## Maximum atomic spin moment and maximum gap near the Fermi level in a set of point defects in crystals that contain titanium

This table holds calculated maximum atomic spin moment and maximum gap near the Fermi level for 6 point defects in crystals that contain titanium. The method was WC, run in SIESTA. The geometries come from an earlier relaxation with r2SCAN.

```
crystal	crystal structure	defect	max. spin moment of an atom (μB)	max. gap near the Fermi level (eV)
La2Ti2O7	Fd-3m	V-doped, cell of 44 atoms	0.92	1.975
ZrTi3O8	P2/m	O vacancy (site 2 of 4), cell of 47 atoms	0.29	2.046
LaTiNO2	I2_12_12_1	25% Cl	0.41	1.104
HfTi2VO8	Pm	Hf-on-Ti antisite (site 2 of 2), cell of 24 atoms	0.97	1.035
ZrHfTiGeO8	I-4	Cu interstitial, cell of 25 atoms	0.69	1.551
TiNiO3	R-3	12.5% Fe	3.75	0.774
```

The maximum gap near the Fermi level ranges from 0.774 eV for TiNiO3 with 12.5% Fe to 2.046 eV for the O vacancy in ZrTi3O8. Compare the maximum atomic spin moment with the maximum gap near the Fermi level. In most cases the crystal whose maximum atomic spin moment is larger has the smaller maximum gap near the Fermi level. V-doped La2Ti2O7 is an exception. Its maximum atomic spin moment is larger than that of LaTiNO2 with 25% Cl (0.92 μB against 0.41 μB). Yet its maximum gap near the Fermi level is larger: 1.975 eV against 1.104 eV.